This brief covers 10 crystals of three elements. Their minimum optical phonon frequency, maximum zone-centre phonon frequency without LO shift and mean nearest-neighbour distance, as listed in the table, were calculated with rev-vdW-DF2 in CP2K. Unlike the other columns, the mean atomic mass is determined by the formula alone.

```
crystal   structure  min. optical phonon at Γ (cm⁻¹)  max. phonon at Γ, no LO shift (cm⁻¹)  mean nearest-neighbour distance (Å)  mean atomic mass (u)
YAl2N3         Immm                          -234.94                                646.27                                 2.08                 30.82
ZrHfO4        I-4m2                           119.65                                622.03                                 2.07                 55.62
GePbC2         P3m1                            52.03                                568.78                                 2.07                 75.96
ReMoS4        P-6m2                            30.40                                451.96                                 2.41                 68.40
Y3PbC         Pm-3m                            88.44                                410.08                                 2.65                 97.19
Ga3AlAs4       P3m1                            25.81                                358.12                                 2.49                 66.98
ZrSeS          P3m1                           112.94                                305.92                                 2.62                 67.42
KSnAs        P6_3mc                            37.66                                208.93                                 2.95                 77.58
Bi2Te2S        R-3m                            39.00                                190.50                                 3.06                141.04
KSnSb        P6_3mc                            33.36                                169.05                                 3.16                 93.19
```

Among the crystals listed, ZrHfO4 has the highest minimum optical phonon frequency (119.65 cm⁻¹) and YAl2N3 the lowest (-234.94 cm⁻¹). Comparing minimum optical phonon frequency with mean atomic mass across the table reveals no clear trend.

Negative entries in the phonon frequency table represent imaginary frequencies, and a structure that shows them is not stable in the form given.